The following table gives the maximum atomic spin moment, lattice parameter a and degree of spin polarisation near the Fermi level for 6 crystals with the half-Heusler structure. These values come from r2SCAN calculations carried out in VASP.

```
crystal  max. spin moment of an atom (μB)  a (Å)  degree of spin polarisation (%)
AlCoNi                                1.8  5.464                             72.2
MnGaPt                                4.1  5.981                             40.4
TmNiBi                                1.6  6.439                             92.5
AlCoCu                                1.6  5.541                             67.0
MnAuSn                                4.2  6.343                             23.9
TmNiSb                                1.7  6.299                             93.4
```

The lattice parameter a is largest for TmNiBi (6.439 Å) and smallest for AlCoNi (5.464 Å). In this table, the lattice parameter a and the degree of spin polarisation near the Fermi level vary largely independently of each other.